Table of elastic constant C11, volume per atom, elastic constant C12 and density of states near the Fermi level: crystals that contain selenium

Calculations with PBEsol in VASP 6.6.1 give the elastic constant C11, volume per atom, elastic constant C12 and density of states near the Fermi level of the 7 crystals that contain selenium collected in the table.

| crystal | C11 (GPa) | volume per atom (Å³) | C12 (GPa) | DOS within 0.2 eV of the Fermi level (states/eV per atom) |
|---|---|---|---|---|
| MoSeO (P4/nmm) | 180.4 | 14.89 | 142.2 | 0.56 |
| FeNiSe2 (P-3m1) | 218.6 | 14.30 | 123.5 | 1.06 |
| MgCuSe2 (P-6m2) | 85.2 | 21.68 | 71.6 | 0.44 |
| Zn4TeSe3 (Pm-3m) | 133.7 | 19.50 | 49.4 | 0.38 |
| Cd3TeSe2 (P-3m1) | 98.7 | 23.90 | 47.5 | 0.24 |
| CuSe (P4_2/mmc) | 106.0 | 20.52 | 28.7 | 0.34 |
| LiAgSe (P4/mmm) | 38.3 | 22.97 | 18.1 | 0.18 |

By and large, elastic constant C12 and density of states near the Fermi level rise together in this table, with a higher elastic constant C12 usually meaning a higher density of states near the Fermi level. The tendency has exceptions. One is MoSeO, which has a higher elastic constant C12 than FeNiSe2 (142.2 GPa against 123.5 GPa) but a density of states near the Fermi level of 0.56 states/eV per atom, lower than the 1.06 states/eV per atom of FeNiSe2. No crystal in the table exceeds FeNiSe2 in density of states near the Fermi level, which reaches 1.06 states/eV per atom there, and none falls below LiAgSe, at 0.18 states/eV per atom.